### Point defects in crystals that contain carbon compared by gap between filled and empty levels and maximum atomic spin moment

SIESTA 5.4.2 calculations at the LDA level gave the gap between filled and empty levels and maximum atomic spin moment of 8 point defects in crystals that contain carbon shown in the table. All structures used here had previously been relaxed with r2SCAN.

| crystal | crystal structure | defect | gap between filled and empty levels (eV) | max. spin moment of an atom (μB) |
|---|---|---|---|---|
| ZnCdC2O6 | R-3 | C vacancy, cell of 39 atoms | 0.000 | 1.15 |
| TiSiC2 | P3m1 | Sb-doped, cell of 32 atoms | 0.000 | 0.13 |
| CuCSN | R3m | Mn-doped, cell of 32 atoms | 0.000 | 3.49 |
| CuBC4N4 | P-43m | Ga-doped, cell of 40 atoms | 0.000 | 0.23 |
| Na2CO3 | C2/m | 12.5% B | 0.076 | 0.30 |
| SiCO4 | I4_1md | P-doped, cell of 24 atoms | 0.096 | 0.43 |
| MgCN2 | P6_3/mmc | Au-doped, cell of 72 atoms | 0.130 | 0.36 |
| BaC2S2N2 | C2/c | C vacancy, cell of 27 atoms | 0.889 | 0.94 |

No clear relation between the maximum atomic spin moment and the gap between filled and empty levels can be seen in this table.